Listed are 8 antimony-doped crystals that contain selenium with their change in volume per atom, substitution energy and distance to the site's neighbours, as calculated with PET-OMat-S in UPET.

| crystal | crystal structure | defect | change in volume (%) | substitution energy (eV) | mean distance to neighbours (Å) |
|---|---|---|---|---|---|
| ZnCdTeSe | R3m | Sb-doped, cell of 28 atoms | 3.497 | 2.13 | 2.95 |
| Mg2Pb4Se3S3 | Cm | Sb-doped, cell of 24 atoms | 2.134 | 2.07 | 3.07 |
| Mg2Zn3SnSe3S3 | P31m | Sb-doped, cell of 36 atoms | −0.341 | 2.01 | 2.70 |
| AlGaCu2Se4 | I-4 | Sb-doped, cell of 32 atoms | 1.536 | 1.68 | 2.56 |
| Mn2SeS | R-3m | Sb-doped, cell of 28 atoms | −0.792 | 1.22 | 2.74 |
| PbSe2 | I4/mcm | Sb-doped, cell of 24 atoms | 1.318 | 0.83 | 2.61 |
| AgSnSe2 | R-3m | Sb-doped, cell of 28 atoms | 0.358 | 0.44 | 2.89 |
| SrAgBiSe3 | P2_1/m | Sb-doped, cell of 24 atoms | −0.669 | 0.39 | 2.94 |

- Crystals with a larger change in volume per atom generally have a higher substitution energy.
- The tendency does not hold for Sb-doped PbSe2 and Sb-doped Mg2Zn3SnSe3S3: the change in volume per atom of Sb-doped PbSe2 is larger (1.318 % against −0.341 %), while its substitution energy is lower (0.83 eV against 2.01 eV).
- The change in volume per atom ranges from −0.792 % for Sb-doped Mn2SeS to 3.497 % for Sb-doped ZnCdTeSe.

Defect energies are for neutral defects, with atoms exchanged with the pure elements.